# Computed bulk modulus, Debye temperature and Poisson's ratio of crystals that contain zinc

The following table gives the bulk modulus, Debye temperature and Poisson's ratio of 15 crystals that contain zinc. The values are results of PET-MAD-S 1.6 calculations carried out in UPET.

| crystal | structure | bulk modulus (GPa) | elastic Debye temperature (K) | Poisson's ratio |
|---|---|---|---|---|
| Zn2GeSnAs4 | I-4 | 61 | 296 | 0.2549 |
| ZnBePb2As4 | Ama2 | 56 | 252 | 0.2584 |
| ZrZn3 | Cu3Au type | 103 | 360 | 0.2732 |
| K6ZnTe4 | P6_3mc | 16 | 155 | 0.2921 |
| ZnPbS2 | R3m | 44 | 210 | 0.3078 |
| ZnCdTe2 | I-42d | 42 | 186 | 0.3161 |
| K2ZnSiSe4 | I-4 | 28 | 198 | 0.3175 |
| MgZnSeS | P3m1 | 59 | 302 | 0.3210 |
| ZnIn2O4 | spinel | 154 | 434 | 0.3228 |
| SrZnF4 | Cmc2_1 | 72 | 345 | 0.3258 |
| Mg3Zn3Se2S4 | P3m1 | 61 | 313 | 0.3260 |
| ZnHg2Te3 | Imm2 | 42 | 156 | 0.3317 |
| Mg2Zn2H5F3 | Cm | 73 | 440 | 0.3362 |
| ZnHg2SeS2 | Cm | 57 | 190 | 0.3522 |
| ZnHg3Te3Se | R3m | 42 | 129 | 0.3806 |

Sorting the table by Debye temperature shows the bulk modulus increasing for the most part. The tendency fails for ZnPbS2 relative to ZnHg2SeS2: the Debye temperature is higher for ZnPbS2 (210 K, as against 190 K), whereas the bulk modulus is lower (44 GPa, as against 57 GPa).

Of the crystals in the table, Mg2Zn2H5F3 has the highest Debye temperature, at 440 K, and ZnHg3Te3Se the lowest, at 129 K. A mean Debye temperature of 156 K is found for the 4 crystals that contain tellurium, and of 304 K for the rest.